Crystals that contain tungsten: transverse speed of sound, formation energy and mean nearest-neighbour distance

Below are 10 crystals that contain tungsten with their transverse speed of sound, formation energy and mean nearest-neighbour distance. All values come from PET-OMat-S calculations run in UPET. Not every crystal listed here is known to be possible to make, and some exist only as calculations.

| crystal | structure | transverse speed of sound (km/s) | formation energy (eV/atom) | mean nearest-neighbour distance (Å) |
|---|---|---|---|---|
| TiVW2N2 | C222_1 | 2.6 | -0.5992 | 2.038 |
| Ti2TaWN2 | P4mm | 2.9 | -0.5603 | 2.191 |
| Ta2W3N5 | P-6m2 | 3.1 | -0.5908 | 2.206 |
| Ta5WC6 | C2/m | 3.5 | -0.4877 | 2.224 |
| Co4CuIrWMo | Pm | 2.9 | -0.0208 | 2.530 |
| NbWAs2P2 | Cm | 3.3 | -0.3740 | 2.536 |
| TiNi3Ru3W | Pmm2 | 3.2 | -0.2033 | 2.614 |
| WSiGe | Pmmn | 3.6 | -0.1110 | 2.637 |
| Ti2Al12WMo | P4/mmm | 4.1 | -0.3140 | 2.700 |
| AgIrW2 | Pmm2 | 2.4 | 0.2448 | 2.786 |

There is a general tendency for the formation energy to be higher in crystals where the mean nearest-neighbour distance is larger. Ti2Al12WMo and Co4CuIrWMo break the pattern. Ti2Al12WMo has the larger mean nearest-neighbour distance, 2.700 Å to 2.530 Å, but its formation energy is lower, -0.3140 eV/atom to -0.0208 eV/atom. Co4CuIrWMo and NbWAs2P2 are almost equal in mean nearest-neighbour distance, 2.530 Å and 2.536 Å, while the formation energy is -0.0208 eV/atom for Co4CuIrWMo and -0.3740 eV/atom for NbWAs2P2. At the two ends of the formation energy range are AgIrW2, with 0.2448 eV/atom, and TiVW2N2, with -0.5992 eV/atom. Crystals that contain nitrogen (3 of them) average -0.5834 eV/atom in formation energy, compared with -0.1809 eV/atom for the remaining entries.